Defect formation energy and density of states near the Fermi level for a set of point defects in crystals that contain aluminium

Using GPAW 26.7.0 at the PBEsol level, we obtained the defect formation energy and density of states near the Fermi level of 7 point defects in crystals that contain aluminium, as listed below.

| crystal | crystal structure | defect | defect formation energy (eV) | DOS within 0.4 eV of the Fermi level (states/eV per atom) |
|---|---|---|---|---|
| TiTaAl4 | Imma | Ti-on-Ta antisite, cell of 24 atoms | -0.7 | 0.478 |
| AlCuTe2 | R-3m | Cu-on-Al antisite, cell of 28 atoms | 0.9 | 0.450 |
| Al3CoCu2 | P4/mmm | Co-on-Al antisite (next to 6 Al and 8 Cu), cell of 24 atoms | 0.2 | 0.426 |
| Al4CuRu | P4/mmm | Ru-on-Cu antisite, cell of 24 atoms | -1.4 | 0.343 |
| AlGa7Au4 | Amm2 | Ga-on-Au antisite (next to 8 Ga), cell of 24 atoms | 0.9 | 0.310 |
| Al2CS | R-3m | S-on-Al antisite, cell of 28 atoms | 3.3 | 0.094 |
| AlB2As2P | P3m1 | B-on-P antisite (site 1 of 2), cell of 48 atoms | 2.2 | 0.089 |

There is a clear tendency for the defect formation energy to be lower in crystals whose density of states near the Fermi level is higher. Exceptions do occur. The Cu-on-Al antisite in AlCuTe2 has a higher density of states near the Fermi level than the Ru-on-Cu antisite in Al4CuRu (0.450 states/eV per atom against 0.343 states/eV per atom), yet its defect formation energy is higher (0.9 eV against -1.4 eV). A mean density of states near the Fermi level of 0.406 states/eV per atom is found for the 3 crystals that contain copper, and one of 0.243 states/eV per atom for all others.

Only neutral defects are treated, and their energies correspond to atoms exchanged with the pure elements.